## Crystals of space group P3m1 that contain antimony: density and elastic constant C33

The following 7 crystals of space group P3m1 that contain antimony were calculated with PET-OMAD-S in UPET, and the table gives their density and elastic constant C33. The column of mean atomic mass is included for reference and is determined by composition alone.

```
crystal	mean atomic mass (u)	density (g/cm³)	C33 (GPa)
InAlSb2	96	5.04	90.2
InB2SbP2	53	4.97	220.1
Ga3InB2Sb6	90	5.83	131.5
Ga2In4Sb5N	102	5.80	98.2
AlB2SbP2	39	3.90	235.9
GaB2SbP2	46	4.66	235.2
InBSb2	92	6.12	131.8
```

- AlB2SbP2 has the highest elastic constant C33 in this set (235.9 GPa). The lowest value is that of InAlSb2 (90.2 GPa).
- The elastic constant C33 and the mean atomic mass broadly move in opposite directions: a higher elastic constant C33 usually comes with a lower mean atomic mass.
- Ga2In4Sb5N and InAlSb2 do not follow this tendency. Ga2In4Sb5N has the higher elastic constant C33 (98.2 GPa against 90.2 GPa), but its mean atomic mass (102 u) is higher than that of InAlSb2 (96 u).
- Averaged over the 3 crystals that contain phosphorus, the elastic constant C33 is 230.4 GPa, against 112.9 GPa for the remaining crystals.